# Point defects in crystals that contain sulfur: defect formation energy and maximum shift of a host atom

The table lists the defect formation energy and maximum shift of a host atom of 18 point defects in crystals that contain sulfur, calculated with PET-OMAD-S in UPET.

| crystal | crystal structure | defect | defect formation energy (eV) | max. shift of a host atom (Å) |
|---|---|---|---|---|
| Hf9W4S | P6_3/mmc | S interstitial, cell of 29 atoms | −2.7 | 0.2 |
| SnS2 | Fd-3m | Li interstitial, cell of 25 atoms | −2.1 | 0.0 |
| ZnCuS2 | P-4m2 | Zn-on-Cu antisite, cell of 32 atoms | −1.2 | 0.1 |
| Cd2TeS | P3m1 | Li interstitial, −0.75% biaxial strain in the (0001) plane, cell of 37 atoms | −0.8 | 0.1 |
| ZrHf2SeS5 | – | Hf-on-Zr antisite, sheet, cell of 36 atoms | 0.0 | 0.0 |
| NbPS | Immm | S-on-P antisite, cell of 30 atoms | 0.2 | 0.1 |
| NaS | P6_3/mmc | Na vacancy (site 2 of 2), cell of 31 atoms | 0.4 | 0.2 |
| Ag3AsS4 | P-43m | As-on-S antisite, cell of 32 atoms | 1.1 | 0.1 |
| MgCdSeS | R3m | H interstitial, cell of 29 atoms | 1.2 | 0.7 |
| CuAsS | Pnma | S interstitial, cell of 25 atoms | 1.2 | 1.1 |
| MgZn2SeS2 | P3m1 | Mg interstitial, +1.5% biaxial strain in the (0001) plane, cell of 25 atoms | 1.2 | 2.5 |
| MgCd3S4 | Amm2 | Mg interstitial, cell of 33 atoms | 1.5 | 1.3 |
| MgS | rock salt | Cu interstitial, cell of 33 atoms | 2.0 | 0.3 |
| CdPbSeS | R3m | Se vacancy, cell of 27 atoms | 2.1 | 0.3 |
| Sn3SeS2 | P-3m1 | Se interstitial, cell of 25 atoms | 2.6 | 0.6 |
| CuIr2S4 | spinel | C interstitial, cell of 29 atoms | 3.0 | 1.4 |
| ReMoTe2S2 | Imm2 | Re interstitial, cell of 25 atoms | 3.5 | 1.0 |
| PdPt3S4 | Fmmm | S vacancy, cell of 23 atoms | 3.8 | 0.2 |

Averaged over the 4 crystals that contain magnesium, the maximum shift of a host atom is 1.2 Å. For the remaining crystals the mean is 0.4 Å. A larger maximum shift of a host atom is, for the most part, accompanied by a higher defect formation energy. The tendency does not hold for the Mg interstitial in MgZn2SeS2 compared with the S vacancy in PdPt3S4. Although the maximum shift of a host atom of the Mg interstitial in MgZn2SeS2 is larger, 2.5 Å as opposed to 0.2 Å, its defect formation energy of 1.2 eV is lower than the 3.8 eV of the S vacancy in PdPt3S4. The defects considered are neutral. Their energies are given for exchange of atoms with the pure elements.